# Computed density and volume per atom for a set of crystals that contain niobium

Below are 13 crystals that contain niobium with their density and volume per atom. All values were calculated with PBE using ABINIT.

| crystal | structure | density (g/cm³) | volume per atom (Å³) |
|---|---|---|---|
| Ba2ScNbO6 | P4/mmm | 5.9 | 14.3 |
| NbC | NiAs type | 7.7 | 11.3 |
| NbIn | CsCl type | 8.7 | 19.8 |
| NbAl2 | fluorite | 4.0 | 20.3 |
| CsNbO3 | cubic perovskite | 6.4 | 14.2 |
| Nb2VB6 | R-3m | 6.3 | 8.9 |
| Hf3NbB8 | P6/mmm | 10.1 | 9.8 |
| Nb3In | Fm-3m | 8.6 | 19.0 |
| NbMo2 | Fmmm | 9.6 | 16.5 |
| Nb2CN | P3m1 | 6.4 | 13.7 |
| NbRu | CsCl type | 10.1 | 16.0 |
| NaNbS2 | P6_3/mmc | 4.1 | 18.2 |
| Li2TaNbO6 | R3 | 5.9 | 10.8 |

No clear link between volume per atom and density appears here. To get the density in g/cm³, divide the mean atomic mass (in u) by the volume per atom (in Å³) and multiply by 1.6605.